**The mean nearest-neighbour distance and work function of films that contain rhodium from calculation**

Using VASP, I obtained the mean nearest-neighbour distance and work function of 13 films that contain rhodium at the r2SCAN level. These calculated values are listed in the table.

\begin{tabular}{lrrrr}
\hline
crystal & crystal structure & film & mean nearest-neighbour distance (Å) & work function (eV) \\
\hline
Zr2Rh(101) & I4/mcm & 4.2 Å & 2.561 & 3.611 \\
LaRhSi3(100) & I4mm & 8.5 Å & 2.526 & 3.975 \\
RhPb2(101) & I4/mcm & 6.6 Å & 2.756 & 3.998 \\
RhPb(10-10) & P6/mmm & 18.0 Å & 2.750 & 4.048 \\
YRh2Si2(100) & I4/mmm & 8.0 Å & 2.485 & 4.215 \\
BaRh2As2(101) & I4/mmm & 3.8 Å & 2.557 & 4.328 \\
RhB(10-10) & NiAs type & 5.8 Å & 2.048 & 4.424 \\
NbRh(110) & P4/mmm & 6.0 Å & 2.729 & 4.447 \\
RhSn(001) & P2\_13 & 7.7 Å & 2.648 & 4.480 \\
RhSb3(110) & Im-3 & 16.3 Å & 2.596 & 4.621 \\
CuRhO2(11-20) & R-3m & 4.6 Å & 1.858 & 4.713 \\
RhW(100) & Pmma & 6.6 Å & 2.655 & 4.973 \\
RhRu(001) & C2/m & 4.1 Å & 2.558 & 4.985 \\
\hline
\end{tabular}

In this set, the mean nearest-neighbour distance is largest for RhPb2(101) and smallest for CuRhO2(11-20), at 2.756 Å and 1.858 Å respectively. The work functions and mean nearest-neighbour distances in the table do not vary together in any evident manner. Although the mean nearest-neighbour distance is almost equal for Zr2Rh(101) (2.561 Å) and RhSb3(110) (2.596 Å), the work function is 3.611 eV for the former and 4.621 eV for the latter.